Calculated with PBE in GPAW: band gaps of 10 crystals of space group Pmmm that contain oxygen. These calculations used structures already relaxed with r2SCAN. The mean atomic mass is not a calculated result. It follows from the formula. Not all of these crystals need be possible to make, and such calculations do not settle it. Some exist only on paper.

| crystal | band gap (eV) | mean atomic mass (u) |
|---|---|---|
| Ti2SiSnO8 | 1.332 | 30.88 |
| HfTiSi2O8 | 1.581 | 34.21 |
| HfTi3O8 | 1.854 | 37.51 |
| Zr2HfSiO8 | 1.664 | 43.08 |
| HfSiSn2O8 | 1.723 | 47.67 |
| HfTiO4 | 1.928 | 48.39 |
| HfNb3O8 | 0.000 | 48.77 |
| ZrHf2TiO8 | 2.225 | 52.01 |
| TaNbO4 | 0.000 | 56.31 |
| Ta2NbWO8 | 0.000 | 63.89 |

The mean atomic mass of HfTiO4 (48.39 u) hardly differs from that of HfNb3O8 (48.77 u). Their band gap, at 1.928 eV and 0.000 eV, differs a good deal. No clear link between mean atomic mass and band gap appears here. Of the crystals listed, 3 contain niobium. For them the band gap averages 0.000 eV. The remaining crystals average 1.758 eV.